Distance to the site's neighbours and change in volume per atom of indium-doped crystals

This table contains 11 indium-doped crystals with their distance to the site's neighbours and change in volume per atom, calculated with PBEsol in VASP 6.6.1.

| crystal | crystal structure | defect | mean distance to neighbours (Å) | change in volume (%) |
|---|---|---|---|---|
| PbF2 | Pnma | In-doped, cell of 24 atoms | 2.414 | -1.065 |
| Si5SnC6 | P3m1 | In-doped, cell of 48 atoms | 2.125 | -0.192 |
| Cs2PtI6 | Fm-3m | In-doped, cell of 36 atoms | 2.918 | 0.314 |
| MgCuO2 | P2_1/m | In-doped, cell of 32 atoms | 2.131 | 0.365 |
| ZnCdTe2 | P3m1 | In-doped, cell of 36 atoms | 2.882 | 1.012 |
| Al2NiAgRu | I4mm | In-doped, cell of 25 atoms | 2.870 | 1.318 |
| AlGa2As3 | Imm2 | In-doped, cell of 30 atoms | 2.601 | 1.474 |
| HfZn2SnO6 | R3 | In-doped, cell of 40 atoms | 2.112 | 2.320 |
| Zn2SeS | P-4m2 | In-doped, cell of 32 atoms | 2.591 | 2.826 |
| TiS2 | I4_1/amd | In-doped, cell of 24 atoms | 2.594 | 3.655 |
| CaSiO3 | P-1 | In-doped, cell of 30 atoms | 2.014 | 4.967 |

Change in volume per atom: maximum 4.967 % for In-doped CaSiO3, minimum -1.065 % for In-doped PbF2. In this table, change in volume per atom does not follow distance to the site's neighbours in any clear way. In-doped Si5SnC6 and In-doped HfZn2SnO6 have nearly the same distance to the site's neighbours (2.125 Å and 2.112 Å) but clearly different change in volume per atom (-0.192 % and 2.320 %).